**Fermi velocity, density, density of states near the Fermi level and volume per atom for crystals of two elements**

The table holds calculated Fermi velocity, density, density of states near the Fermi level and volume per atom. It covers 14 crystals of two elements. The method is PBEsol, and the program is SIESTA 5.4.2.

| crystal | mean Fermi velocity (×10⁵ m/s) | density (g/cm³) | DOS within 0.2 eV of the Fermi level (states/eV per atom) | volume per atom (Å³) |
|---|---|---|---|---|
| YSn3 (Cu3Au type) | 7.51 | 7.29 | 0.538 | 25.4 |
| AlP (P6_3/mmc) | 4.31 | 2.45 | 0.176 | 19.6 |
| GaAs (rock salt) | 9.56 | 6.30 | 0.552 | 19.1 |
| WAs2 (I4/mmm) | 5.22 | 10.26 | 0.678 | 18.0 |
| GaS (rock salt) | 8.86 | 4.79 | 0.416 | 17.7 |
| Zn2Au (antifluorite) | 11.47 | 10.57 | 0.341 | 17.2 |
| VW (Cmmm) | 5.06 | 13.46 | 0.877 | 14.5 |
| TaCu (P4/mmm) | 4.88 | 14.07 | 0.826 | 14.4 |
| VRu (Imma) | 3.59 | 9.58 | 0.905 | 13.2 |
| AlNi (P-3m1) | 3.73 | 5.67 | 0.711 | 12.5 |
| NiRh (R-3m) | 3.19 | 10.99 | 1.717 | 12.2 |
| TiN (P6_3/mmc) | 4.91 | 4.66 | 0.484 | 11.0 |
| BeNi (CsCl type) | 4.54 | 6.55 | 0.469 | 8.6 |
| ScC2 (P6/mmm) | 6.62 | 4.63 | 0.330 | 8.2 |

The density ranges from 2.45 g/cm³ for AlP to 14.07 g/cm³ for TaCu. A higher density of states near the Fermi level tends to go with a higher density. AlNi and Zn2Au are one exception to this. The density of states near the Fermi level of AlNi is higher (0.711 states/eV per atom against 0.341 states/eV per atom). Its density is lower (5.67 g/cm³ against 10.57 g/cm³).